## Crystals of space group Pmmm that contain nitrogen: calculated lattice parameters b

Using SIESTA with PBEsol, lattice parameters b were calculated for 11 crystals of space group Pmmm that contain nitrogen. The table gives the results. The mean atomic mass is not a calculated result. It follows directly from the formula.

```
crystal	mean atomic mass (u)	b (Å)
Li5MoAsPN	28	5.3413
Ti2CN	30	4.2598
Ti2NClF2	31	3.8923
Sc2AlInN4	36	4.4777
Sc3InN4	38	4.5377
ScAlIn2N4	45	4.5522
HfTi3C2N2	47	4.3239
ZrHfTi2N4	53	4.3958
AlIn3N4	53	4.5768
CaZn2SbN	61	4.9609
Zr2Pb2N3F3	70	4.2250
```

Here the lattice parameter b gives no useful hint about the mean atomic mass. The 4 crystals that contain titanium have a mean lattice parameter b of 4.2180 Å. The others average 4.6674 Å.